## Crystals that contain vanadium: maximum atomic spin moment, volume per atom and formation energy

I calculated the maximum atomic spin moment, volume per atom and formation energy of 7 crystals that contain vanadium with PBE, using VASP 6.6.1, and the table lists the results. Mean atomic masses are taken from the formula of each crystal. They are not calculated results.

| crystal | structure | max. spin moment of an atom (μB) | volume per atom (Å³) | formation energy (eV/atom) | mean atomic mass (u) |
|---|---|---|---|---|---|
| HfV3Mn12 | Pmm2 | 2.2 | 12.28 | 0.10 | 62 |
| LaVBi3 | Pbcm | 1.7 | 28.59 | -0.35 | 163 |
| HfTiV2Se8 | Cmm2 | 1.3 | 22.94 | -0.79 | 80 |
| VCo2Ni | R-3m | 0.4 | 10.96 | -0.20 | 57 |
| V5B2C2 | P6_3/mmc | 0.0 | 10.12 | -0.30 | 33 |
| KV6Au4 | Fddd | 0.0 | 18.75 | 0.24 | 103 |
| VCrCoC2 | Pnnm | 0.0 | 8.72 | 0.09 | 37 |

I see a general tendency for the volume per atom to be larger in crystals whose mean atomic mass is higher. Compare KV6Au4 and HfTiV2Se8. Although the mean atomic mass of KV6Au4 (103 u) is higher than that of HfTiV2Se8 (80 u), the volume per atom of KV6Au4 (18.75 Å³) is smaller than that of HfTiV2Se8 (22.94 Å³). The largest volume per atom in the table belongs to LaVBi3 (28.59 Å³), the smallest to VCrCoC2 (8.72 Å³).